This table holds 13 point defects in crystals that contain selenium. For each one it gives the maximum gap near the Fermi level and substitution energy, as calculated with r2SCAN+D3(BJ) in GPAW.

<table>
<tr><th>crystal</th><th>crystal structure</th><th>defect</th><th>max. gap near the Fermi level (eV)</th><th>substitution energy (eV)</th></tr>
<tr><td>Mg2Al2Se5</td><td>P-3m1</td><td>In-doped, cell of 36 atoms</td><td>1.570</td><td>0.79</td></tr>
<tr><td>SnSe2</td><td>CdI2 type</td><td>S-doped, cell of 27 atoms</td><td>0.976</td><td>-0.20</td></tr>
<tr><td>InSe</td><td>P6_3/mmc</td><td>Al-doped, cell of 32 atoms</td><td>0.972</td><td>-0.30</td></tr>
<tr><td>ZrSnSeS3</td><td>P3m1</td><td>Br-doped, cell of 24 atoms</td><td>0.932</td><td>-0.36</td></tr>
<tr><td>GaSe</td><td>P-6m2</td><td>Nb-doped, cell of 32 atoms</td><td>0.777</td><td>1.98</td></tr>
<tr><td>W2Mo2Se7S</td><td>Pm</td><td>As-doped, cell of 24 atoms</td><td>0.693</td><td>1.56</td></tr>
<tr><td>Se</td><td>P3_121</td><td>Br-doped, cell of 27 atoms</td><td>0.497</td><td>0.67</td></tr>
<tr><td>Sn4Se5S3</td><td>Cm</td><td>Bi-doped, cell of 24 atoms</td><td>0.497</td><td>1.19</td></tr>
<tr><td>HfPtSe2S2</td><td>Pm</td><td>P-doped, cell of 24 atoms</td><td>0.457</td><td>1.92</td></tr>
<tr><td>Sb2TeSe2</td><td>R3m</td><td>As-doped, cell of 35 atoms</td><td>0.372</td><td>0.68</td></tr>
<tr><td>W2Se3S</td><td>P3m1</td><td>Sb-doped, cell of 24 atoms</td><td>0.349</td><td>4.80</td></tr>
<tr><td>HgSe</td><td>P3_221</td><td>Ge-doped, cell of 24 atoms</td><td>0.339</td><td>2.06</td></tr>
<tr><td>Mo2TeSe2S</td><td>P3m1</td><td>Sb-doped, cell of 24 atoms</td><td>0.312</td><td>2.03</td></tr>
</table>

Crystals with a higher substitution energy mostly have a smaller maximum gap near the Fermi level. There are exceptions. As-doped Sb2TeSe2 and Nb-doped GaSe are a counterexample. With 1.98 eV against 0.68 eV, Nb-doped GaSe has the higher substitution energy. But its maximum gap near the Fermi level is larger: 0.777 eV, against 0.372 eV for As-doped Sb2TeSe2. The maximum gap near the Fermi level ranges from 0.312 eV for Sb-doped Mo2TeSe2S to 1.570 eV for In-doped Mg2Al2Se5.